### Computed density of states near the Fermi level, distance to the site's neighbours and change in volume per atom for a set of point defects in crystals that contain tin

Listed below are 10 point defects in crystals that contain tin, each with its density of states near the Fermi level, distance to the site's neighbours and change in volume per atom as calculated with PBEsol in Quantum ESPRESSO 7.5.

```
crystal    crystal structure                      defect  DOS within 0.4 eV of the Fermi level (states/eV per atom)  mean distance to neighbours (Å)  change in volume (%)
SnC                     Pnnm                      25% As                                                       0.26                             2.10                  -4.1
Sc2SnS4               P4/mmm                     6.25% N                                                       0.29                             2.37                  -3.5
CuSn               NiAs type  Co-doped, cell of 32 atoms                                                       0.33                             2.57                  -1.3
SiSn                    R-3m                      25% Al                                                       0.26                             2.59                  -5.5
Si7Sn3                 I-4m2                    16.7% Al                                                       0.14                             2.63                  -1.7
Ni3Sn               P6_3/mmc  Pb-doped, cell of 24 atoms                                                       0.77                             2.65                   1.0
SnP                rock salt  Si-doped, cell of 32 atoms                                                       0.33                             2.75                   0.0
AuSn               NiAs type  Pt-doped, cell of 32 atoms                                                       0.34                             2.77                  -0.8
CuAu2Sn3            P6_3/mcm                    16.7% Ag                                                       0.37                             2.78                   1.1
Au3Sn2Sb4              P-3m1                      25% Ga                                                       0.38                             2.81                  -4.3
```

With 0.77 states/eV per atom, Pb-doped Ni3Sn has the highest density of states near the Fermi level in the table, and Si7Sn3 with 16.7% Al has the lowest, at 0.14 states/eV per atom. As a rule, the density of states near the Fermi level tends to be higher where the distance to the site's neighbours is larger. One exception is Si7Sn3 with 16.7% Al: its distance to the site's neighbours is larger than that of Sc2SnS4 with 6.25% N (2.63 Å against 2.37 Å), yet its density of states near the Fermi level, 0.14 states/eV per atom, is lower than that of Sc2SnS4 with 6.25% N, 0.29 states/eV per atom. Despite almost equal distances to the site's neighbours, 2.63 Å for Si7Sn3 with 16.7% Al and 2.65 Å for Pb-doped Ni3Sn, the two differ clearly in density of states near the Fermi level: 0.14 states/eV per atom against 0.77 states/eV per atom.